## Computed mean nearest-neighbour distance and band gap across crystals that contain hydrogen

The table below lists the mean nearest-neighbour distance and band gap of 12 crystals that contain hydrogen, calculated with r2SCAN in VASP 6.6.1.

```
crystal                    mean nearest-neighbour distance (Å)  band gap (eV)
ZnBe2H6 (C222)                                            1.44          5.685
LiAg3Pd2H4 (Amm2)                                         1.82          0.000
KCuH3 (cubic perovskite)                                  2.00          0.000
ZrHfH4 (P4/mmm)                                           2.04          0.000
K2HBrO (P2_1/m)                                           2.05          4.278
ZrH2 (I4/mmm)                                             2.08          0.000
KMnH3 (cubic perovskite)                                  2.13          2.238
SrGaSnH (P3m1)                                            2.18          0.751
NaH (rock salt)                                           2.40          4.412
CsCaH3 (cubic perovskite)                                 2.49          3.633
SrH2 (fluorite)                                           2.54          1.206
Rb3NaH4 (Pmmm)                                            2.77          2.828
```

Sorting by mean nearest-neighbour distance does not bring the band gaps into any recognisable pattern. For ZrHfH4 and K2HBrO, mean nearest-neighbour distance is almost identical at 2.04 Å and 2.05 Å, whereas band gap differs clearly, at 0.000 eV and 4.278 eV. The largest mean nearest-neighbour distance in the table belongs to Rb3NaH4 (2.77 Å), the smallest to ZnBe2H6 (1.44 Å).

These results say nothing about whether each crystal can be made. Several of the candidates exist only on paper.